## Crystals that contain germanium: Drude plasma energy, maximum zone-centre phonon frequency without LO shift, shear modulus and minimum optical phonon frequency

Below are 11 crystals that contain germanium with their Drude plasma energy, maximum zone-centre phonon frequency without LO shift, shear modulus and minimum optical phonon frequency. All values come from PBEsol calculations run in the unnamed plane-wave code.

| crystal | structure | Drude plasma energy (eV) | max. phonon at Γ, no LO shift (cm⁻¹) | shear modulus (GPa) | min. optical phonon at Γ (cm⁻¹) |
|---|---|---|---|---|---|
| TaWSi2Ge2 | Cmmm | 4.380 | 372.0 | 160.3 | 121.6 |
| VRuGe | P-6m2 | 5.180 | 297.6 | 70.3 | 79.6 |
| WSiGe | Fdd2 | 3.477 | 341.8 | 102.2 | 127.7 |
| WMoSi2Ge2 | Amm2 | 2.432 | 377.1 | 171.3 | 141.4 |
| W2Si3Ge | P4mm | 2.772 | 437.6 | 184.9 | 131.8 |
| TiTaV2Ge2 | P4mm | 3.695 | 329.0 | 47.8 | 94.6 |
| Mo2Si3Ge | P4mm | 2.315 | 425.0 | 177.1 | 164.7 |
| SrNiGe3 | I4mm | 4.842 | 241.9 | 45.3 | 110.8 |
| HfTaV2Ge2 | P4mm | 3.602 | 332.1 | 64.0 | 81.4 |
| MoSiGe | P4/nmm | 2.312 | 400.0 | 164.9 | 155.0 |
| Ti3AlGe | Pm-3m | 2.345 | 495.3 | 43.1 | -121.9 |

There is a general tendency for the Drude plasma energy to be lower in crystals where the maximum zone-centre phonon frequency without LO shift is higher. Compare TaWSi2Ge2 and HfTaV2Ge2: the maximum zone-centre phonon frequency without LO shift of TaWSi2Ge2 is higher (372.0 cm⁻¹ against 332.1 cm⁻¹), while its Drude plasma energy of 4.380 eV is higher than the 3.602 eV of HfTaV2Ge2. A further case is W2Si3Ge against MoSiGe: maximum zone-centre phonon frequency without LO shift of 437.6 cm⁻¹ for W2Si3Ge and 400.0 cm⁻¹ for MoSiGe, so W2Si3Ge has the higher maximum zone-centre phonon frequency without LO shift, whereas the Drude plasma energy of W2Si3Ge is higher (2.772 eV against 2.312 eV). Among the 3 crystals that contain molybdenum, the Drude plasma energy averages 2.353 eV. The other crystals average 3.787 eV. VRuGe has the highest Drude plasma energy, at 5.180 eV. MoSiGe has the lowest, at 2.312 eV. Close in maximum zone-centre phonon frequency without LO shift (372.0 cm⁻¹ against 377.1 cm⁻¹), TaWSi2Ge2 and WMoSi2Ge2 still differ clearly in Drude plasma energy (4.380 eV against 2.432 eV). The table lists imaginary phonon frequencies as negative numbers. Where one appears, the structure is not stable in this form. Some of these crystals exist only on paper, and calculations of this kind cannot tell whether they can be made.